# Crystals of space group P-43m, calculated density, reflectance at 589 nm and extinction coefficient at 193 nm

The following table contains calculated values of the density, reflectance at 589 nm and extinction coefficient at 193 nm for 7 crystals of space group P-43m. The calculations were carried out in VASP with r2SCAN.

| crystal | density (g/cm³) | reflectance at 589 nm (%) | extinction coefficient at 193 nm |
|---|---|---|---|
| MgCd7Si4 | 5.85 | 56.4 | 1.99 |
| Li8AlGa3Rh4 | 5.56 | 68.2 | 1.02 |
| ScGa3N4 | 5.28 | 18.9 | 2.05 |
| Mg3ZnSe4 | 3.72 | 16.1 | 2.05 |
| ScB3N4 | 3.54 | 18.7 | 1.16 |
| Mg3ZnS4 | 2.54 | 13.7 | 1.41 |
| Ca4H7F | 1.94 | 10.2 | 0.68 |

Crystals with a higher density mostly have a higher reflectance at 589 nm as well. An exception is found in MgCd7Si4 and Li8AlGa3Rh4: MgCd7Si4 has the higher density of the two (5.85 g/cm³ against 5.56 g/cm³), yet its reflectance at 589 nm is lower than that of Li8AlGa3Rh4 (56.4 % against 68.2 %). Of the crystals listed, MgCd7Si4 has the highest density, at 5.85 g/cm³, and Ca4H7F the lowest, at 1.94 g/cm³.